**Crystals of space group P4/mmm that contain oxygen: band gaps**

Using VASP 6.6.1 at the TPSS level, the band gaps were obtained for 7 crystals of space group P4/mmm that contain oxygen. They are listed below. The crystal structures had previously been relaxed with PBE. The mean atomic mass is not a calculated result. It follows from the formula.

| crystal | band gap (eV) | mean atomic mass (u) |
|---|---|---|
| SrCaHf2O6 | 3.811 | 58.1 |
| Sr2ZrHfO6 | 3.542 | 54.1 |
| SrCaZr2O6 | 3.421 | 40.6 |
| SrCaTi2O6 | 1.921 | 31.9 |
| HfTiPb2O6 | 1.717 | 73.7 |
| Sr2VAlO6 | 0.000 | 34.9 |
| Sr2TaBiO6 | 0.000 | 66.1 |

In the series SrCaTi2O6 1.921 eV, SrCaZr2O6 3.421 eV, SrCaHf2O6 3.811 eV, only one element changes, going down a group, and the band gap rises at each step. No consistent trend connects the band gap with the mean atomic mass in the table. The 3 crystals that contain calcium have a mean band gap of 3.051 eV. The others average 1.315 eV.